Calculated distance to the site's neighbours and change in volume per atom for copper-doped crystals

We report the distance to the site's neighbours and change in volume per atom of 6 copper-doped crystals. All values were computed with SevenNet-0+D3(BJ) in SevenNet.

| crystal | crystal structure | defect | mean distance to neighbours (Å) | change in volume (%) |
|---|---|---|---|---|
| MgZn5O6 | P3m1 | Cu-doped, cell of 36 atoms | 2.00 | −0.2 |
| MgZn3O4 | Cm | Cu-doped, cell of 32 atoms | 2.00 | −0.1 |
| MgZnO2 | P3m1 | Cu-doped, cell of 36 atoms | 2.01 | 0.1 |
| ZnSnP2 | I-42d | Cu-doped, cell of 32 atoms | 2.28 | −2.2 |
| GaAs | zinc blende | Cu-doped, cell of 32 atoms | 2.38 | −0.5 |
| HgIBr | P-4m2 | Cu-doped, cell of 24 atoms | 2.44 | −3.8 |

The change in volume per atom spans from −3.8 % for Cu-doped HgIBr to 0.1 % for Cu-doped MgZnO2. A larger change in volume per atom usually goes with a smaller distance to the site's neighbours in this set. An exception appears for Cu-doped MgZnO2 and Cu-doped MgZn5O6. Their changes in volume per atom are 0.1 % and −0.2 %, so the change in volume per atom of Cu-doped MgZnO2 is larger. Their distances to the site's neighbours are 2.01 Å and 2.00 Å, so the distance to the site's neighbours of Cu-doped MgZnO2 is larger. For the 3 crystals that contain oxygen, the change in volume per atom averages −0.1 %. For the others, it averages −2.2 %.